Worked example: volumes per atom of crystals of four elements

The table holds calculated volumes per atom for 13 crystals of four elements. The method was PBEsol, and the program was VASP 6.6.1. The mean atomic mass does not come from the calculations. It is found from the formula alone.

| crystal | structure | volume per atom (Å³) | mean atomic mass (u) |
|---|---|---|---|
| Mn4FeCuO8 | F-43m | 9.69 | 33.4 |
| ZrHfSn2O8 | P422 | 11.12 | 52.9 |
| CoNiIrSi6 | I4mm | 13.54 | 53.2 |
| Co2IrRuSi8 | Pmmm | 13.68 | 53.0 |
| ZnGeCS | P3m1 | 14.95 | 45.5 |
| KNaSeO4 | P-3m1 | 15.26 | 29.3 |
| La2Ru6Si3Ge | P-6m2 | 16.53 | 86.8 |
| Cu2Ag3AuSn2 | R3m | 17.00 | 110.6 |
| FeCu6GeS8 | F-43m | 17.21 | 47.9 |
| Ti2CoIrSb2 | P-4m2 | 17.74 | 98.4 |
| Rb2KInF6 | Fm-3m | 19.00 | 43.9 |
| AlGa3AsP3 | Amm2 | 20.80 | 50.5 |
| Al2Ga5As6P | R3m | 22.39 | 63.1 |

Al2Ga5As6P has the largest volume per atom in the table, 22.39 Å³. The smallest volume per atom belongs to Mn4FeCuO8, with 9.69 Å³. The volume per atom and the mean atomic mass show no clear relation in this table.